The band gap and effective electron mass of 6 crystals of three elements appear in the table that follows. They come from calculations with revPBE, carried out in Quantum ESPRESSO. The crystal structures had been relaxed beforehand with PBEsol.

```
crystal	band gap (eV)	electron mass (mₑ)
ZnHgS2 (P3m1)	0.6	0.092
CaSO4 (Cmcm)	6.5	0.549
Sc2SO2 (P6_3/mmc)	2.1	0.809
BaPS3 (P2_1/c)	3.2	1.229
Hf3TiO8 (P-43m)	3.5	2.236
MgNb2O6 (P2/c)	0.6	4.367
```

Setting the band gap against the effective electron mass, we find no consistent pattern in these crystals.